## Crystals of space group P1 that contain sulfur: effective electron mass and band gap

Given below are effective electron mass and band gap of 12 crystals of space group P1 that contain sulfur, as calculated with r2SCAN+D3(BJ) using VASP 6.6.1.

| crystal | electron mass (mₑ) | band gap (eV) |
|---|---|---|
| BiSb5Te3Se4S2 | 0.136 | 0.730 |
| ZrSn3Se3S5 | 0.493 | 0.751 |
| Bi3Sb3Te3Se4S2 | 0.146 | 0.815 |
| SiSbTe2S | 0.199 | 0.871 |
| Si2Sb2TeS5 | 0.606 | 1.088 |
| Se5S | 0.275 | 1.298 |
| In4Se3S | 0.269 | 1.414 |
| In4SeS3 | 0.304 | 1.532 |
| Ge3SnSe4S4 | 0.642 | 1.815 |
| GeSn3Se4S4 | 0.290 | 1.864 |
| P8Se11S | 0.986 | 2.006 |
| H2SO3 | 1.453 | 5.856 |

A tendency is seen: as the band gap rises, the effective electron mass mostly rises with it. Compare In4Se3S (band gap 1.414 eV, effective electron mass 0.269 mₑ) with ZrSn3Se3S5 (band gap 0.751 eV, effective electron mass 0.493 mₑ). In4Se3S has the larger band gap, yet the smaller effective electron mass.

The tendency is also broken by GeSn3Se4S4 and Si2Sb2TeS5. The band gap of GeSn3Se4S4 is larger than that of Si2Sb2TeS5 (1.864 eV compared with 1.088 eV), yet GeSn3Se4S4 shows a smaller effective electron mass (0.290 mₑ compared with 0.606 mₑ). The effective electron mass ranges from 0.136 mₑ for BiSb5Te3Se4S2 to 1.453 mₑ for H2SO3.

Calculations of this kind do not show whether all of these crystals can be made. Some exist only on paper.